## Calculated maximum atomic spin moments of crystals that contain manganese

The maximum atomic spin moments given here for 11 crystals that contain manganese are calculated values, obtained with LDA in SIESTA. The geometries were taken from an earlier relaxation with PBEsol. The mean atomic mass follows from the composition and is therefore not a calculated result.

| crystal | max. spin moment of an atom (μB) | mean atomic mass (u) |
|---|---|---|
| Mn6TeSe4S (P3m1) | 4.63 | 67 |
| ZrTiMn2O6 (R3) | 4.36 | 34 |
| MnNi2Si (Pm-3m) | 3.60 | 50 |
| MnFe2Ni2Pt3 (Cmmm) | 3.02 | 109 |
| MnFeCoNi9 (Amm2) | 3.01 | 58 |
| MnFe4Ni8PdPt2 (Fmm2) | 2.94 | 78 |
| Mn2FeNi12Pd (Pmmm) | 2.90 | 61 |
| MnFe2Sn (P4/mmm) | 2.68 | 71 |
| LiMn4O8 (R-3m) | 2.53 | 27 |
| MnO2 (rutile) | 2.40 | 29 |
| MnCoGe2 (P6/mmm) | 1.49 | 65 |

With 4.63 μB, the maximum atomic spin moment of Mn6TeSe4S is the largest in the table. That of MnCoGe2, 1.49 μB, is the smallest. Within this set, the mean atomic mass gives no clear indication of the maximum atomic spin moment.